With r2SCAN in the unnamed code, we calculate the band gap, minimum optical phonon frequency and density of 14 crystals that contain tellurium and list them below.

```json
[
  {"crystal": "Hg6Te3Se2S", "structure": "P3m1", "band gap (eV)": 0.0, "min. optical phonon at Γ (cm⁻¹)": 13, "density (g/cm³)": 7.70},
  {"crystal": "In2TeS", "structure": "Pmn2_1", "band gap (eV)": 1.5, "min. optical phonon at Γ (cm⁻¹)": 34, "density (g/cm³)": 5.38},
  {"crystal": "MgCdHg3Te5", "structure": "Imm2", "band gap (eV)": 0.4, "min. optical phonon at Γ (cm⁻¹)": 18, "density (g/cm³)": 6.51},
  {"crystal": "Ga2Te5", "structure": "I4/m", "band gap (eV)": 1.3, "min. optical phonon at Γ (cm⁻¹)": 66, "density (g/cm³)": 5.62},
  {"crystal": "Cd2HgTe3", "structure": "P3m1", "band gap (eV)": 0.4, "min. optical phonon at Γ (cm⁻¹)": 21, "density (g/cm³)": 6.33},
  {"crystal": "Mg2Cd2TeSe3", "structure": "P3m1", "band gap (eV)": 1.5, "min. optical phonon at Γ (cm⁻¹)": 29, "density (g/cm³)": 4.52},
  {"crystal": "SrReTeO6", "structure": "P312", "band gap (eV)": 0.0, "min. optical phonon at Γ (cm⁻¹)": -381, "density (g/cm³)": 6.21},
  {"crystal": "GePb3TeSe3", "structure": "Cm", "band gap (eV)": 0.5, "min. optical phonon at Γ (cm⁻¹)": -30, "density (g/cm³)": 7.24},
  {"crystal": "Hg5Te2Se3", "structure": "R3m", "band gap (eV)": 0.0, "min. optical phonon at Γ (cm⁻¹)": 14, "density (g/cm³)": 7.78},
  {"crystal": "RbInTe2", "structure": "I4/mcm", "band gap (eV)": 1.5, "min. optical phonon at Γ (cm⁻¹)": 48, "density (g/cm³)": 5.06},
  {"crystal": "ZnTe2O5", "structure": "Pbcn", "band gap (eV)": 2.7, "min. optical phonon at Γ (cm⁻¹)": 38, "density (g/cm³)": 5.68},
  {"crystal": "HgCdTe2", "structure": "Pmc2_1", "band gap (eV)": 0.3, "min. optical phonon at Γ (cm⁻¹)": 18, "density (g/cm³)": 6.66},
  {"crystal": "ZnTe", "structure": "P6_422", "band gap (eV)": 1.0, "min. optical phonon at Γ (cm⁻¹)": 52, "density (g/cm³)": 6.18},
  {"crystal": "Hg5Te2S3", "structure": "R3m", "band gap (eV)": 0.0, "min. optical phonon at Γ (cm⁻¹)": 12, "density (g/cm³)": 7.58}
]
```

Crystals with a larger band gap mostly have a higher minimum optical phonon frequency as well. The tendency fails for In2TeS against ZnTe: the band gap of In2TeS is larger (1.5 eV versus 1.0 eV), and still its minimum optical phonon frequency is lower (34 cm⁻¹ versus 52 cm⁻¹).

Another exception appears when we compare GePb3TeSe3 with Hg5Te2Se3. Although GePb3TeSe3 shows the larger band gap (0.5 eV against 0.0 eV for Hg5Te2Se3), its minimum optical phonon frequency is lower, with −30 cm⁻¹ against 14 cm⁻¹. We find the highest minimum optical phonon frequency for Ga2Te5, at 66 cm⁻¹, and the lowest minimum optical phonon frequency for SrReTeO6, at −381 cm⁻¹.

A negative value in this phonon table stands for an imaginary frequency, and an imaginary frequency means the structure is not stable in this form.